What follows are the calculated formation energy, product of resistivity and mean free path, Drude plasma energy and Fermi velocity of 6 crystals of three elements. The method was PBE, and the program was GPAW 26.7.0.

| crystal | formation energy (eV/atom) | resistivity × mean free path (×10⁻¹⁶ Ω m²) | Drude plasma energy (eV) | mean Fermi velocity (×10⁵ m/s) |
|---|---|---|---|---|
| Zn2GaPt (F-43m) | −0.2371 | 10.19 | 6.8 | 8.9 |
| Al2NiCu (Imm2) | −0.3098 | 9.43 | 6.4 | 6.5 |
| TaWN (P3m1) | −0.3218 | 6.58 | 7.0 | 6.0 |
| ZrWC2 (P-6m2) | −0.4508 | 25.68 | 3.4 | 4.9 |
| TiTaGe2 (P4/mmm) | −0.1623 | 7.84 | 6.0 | 4.0 |
| ZrTiC (R3m) | −0.6598 | 14.60 | 3.5 | 3.2 |

The Fermi velocity spans a range from 3.2 ×10⁵ m/s for ZrTiC to 8.9 ×10⁵ m/s for Zn2GaPt. In most cases, the crystals with the higher Fermi velocity also show the higher Drude plasma energy. Zn2GaPt and TaWN go against this tendency. Zn2GaPt has the higher Fermi velocity, 8.9 ×10⁵ m/s against 6.0 ×10⁵ m/s. Yet its Drude plasma energy is lower, 6.8 eV against 7.0 eV.